### Density of states near the Fermi level, mean nearest-neighbour distance and work function of films that contain carbon

Each row of the table is one of 12 films that contain carbon, and the columns give its density of states near the Fermi level, mean nearest-neighbour distance and work function. The numbers were calculated in SIESTA with LDA.

```
crystal          crystal structure                    film  DOS within 0.2 eV of the Fermi level (states/eV per atom)  mean nearest-neighbour distance (Å)  work function (eV)
Si3C(11-20)                   P3m1                  10.1 Å                                                      0.166                                1.995                4.70
SiC(10-10)               NiAs type                   5.0 Å                                                      0.173                                1.965                5.96
HfTaC2(110)                 P4/mmm                   4.5 Å                                                      0.286                                2.179                3.31
TaC(001)                 rock salt                   9.0 Å                                                      0.304                                2.115                3.69
NbC(110)               zinc blende                   6.8 Å                                                      0.335                                2.021                3.98
Ta2NbCN2(10-10)                  –   9 Å, C at the surface                                                      0.403                                2.042                4.70
Zr3CN2(001)                   Immm                   9.9 Å                                                      0.411                                2.211                2.55
Ta2VCN2(010)                  Amm2                  17.8 Å                                                      0.486                                1.966                4.04
Zr9Si4C2(100)                    –  11 Å, C at the surface                                                      0.731                                2.396                2.77
Hf4CN(100)                    Cmmm                   7.6 Å                                                      0.740                                2.195                3.33
NbVC(11-20)                   P3m1                   7.6 Å                                                      0.789                                2.008                3.26
Ti2C(110)                    Fd-3m                   6.4 Å                                                      0.790                                2.053                3.69
```

Of the crystals listed, Zr9Si4C2(100) has the largest mean nearest-neighbour distance (2.396 Å) and SiC(10-10) the smallest (1.965 Å). As a rule, the work function is smaller where the mean nearest-neighbour distance is larger. This is a tendency, not a strict law. TaC(001) and NbVC(11-20) are an example where the tendency fails: the mean nearest-neighbour distance of TaC(001) is larger (2.115 Å against 2.008 Å), and still its work function, 3.69 eV, is larger than the 3.26 eV found for NbVC(11-20). The mean nearest-neighbour distance is almost the same for Si3C(11-20) (1.995 Å) and NbVC(11-20) (2.008 Å), yet the work function differs clearly, 4.70 eV against 3.26 eV.